The table lists 9 crystals that contain palladium together with their density and Poisson's ratio. All values were calculated with PET-OMat-S in UPET 0.3.1.

| crystal | density (g/cm³) | Poisson's ratio |
|---|---|---|
| KEuZn5Pd5 (Cmm2) | 7.750 | 0.3011 |
| Cr2Pd3Pt5 (Pm) | 15.529 | 0.2773 |
| MnFe2Ni2Pd3 (Amm2) | 9.350 | 0.3269 |
| Pd3Sn7 (Im-3m) | 8.194 | 0.4405 |
| BaPd2Sb2 (P4/mmm) | 7.599 | 0.3073 |
| PdTe2 (CdI2 type) | 7.894 | 0.2874 |
| NiPdSiGe (Pm) | 7.705 | 0.3304 |
| Ga2PdPt (P4/mmm) | 11.998 | 0.4259 |
| Pd2Sb2PBr (P2_1) | 7.238 | 0.3653 |

Sorting by the density does not put the Poisson's ratio in any clear order. The two quantities appear unrelated here. The highest density in the table belongs to Cr2Pd3Pt5, at 15.529 g/cm³. The lowest belongs to Pd2Sb2PBr, at 7.238 g/cm³.